**Computed band gaps for crystals of three elements**

Using r2SCAN in VASP 6.6.1, we calculated the band gaps of 14 crystals of three elements, and the results are listed below. Before these calculations, the crystal structures were relaxed with PBEsol. Unlike the other columns, the mean atomic mass comes straight from the formula rather than from the calculations.

| crystal | mean atomic mass (u) | band gap (eV) |
|---|---|---|
| CoCuPt (P3m1) | 105.85 | 0.0 |
| NbCo4W (F-43m) | 85.41 | 0.0 |
| Ni3Ag3Sn2 (Amm2) | 92.14 | 0.0 |
| Sr3InN3 (P6_3/m) | 59.96 | 0.7 |
| Y5AlN6 (P-6m2) | 46.30 | 1.2 |
| MnCoPd (P-3m1) | 73.43 | 0.0 |
| ZnRuP2 (R3m) | 57.10 | 0.0 |
| CuBSe2 (I-42d) | 58.07 | 1.7 |
| Sc6GaN7 (R-3m) | 31.25 | 0.6 |
| Cd2SeS (R-3m) | 83.96 | 0.2 |
| SnSiO4 (P321) | 35.13 | 2.9 |
| Ta3CN2 (Imm2) | 97.15 | 0.0 |
| Li6MgCl8 (Fm-3m) | 23.30 | 7.1 |
| BiAsO4 (I4_1/a) | 57.98 | 3.3 |

In most cases, the crystals with a larger band gap show a lower mean atomic mass. Exceptions exist. For BiAsO4, the band gap is 3.3 eV and the mean atomic mass 57.98 u, for Sc6GaN7 they are 0.6 eV and 31.25 u, so the band gap of BiAsO4 is larger while its mean atomic mass is higher.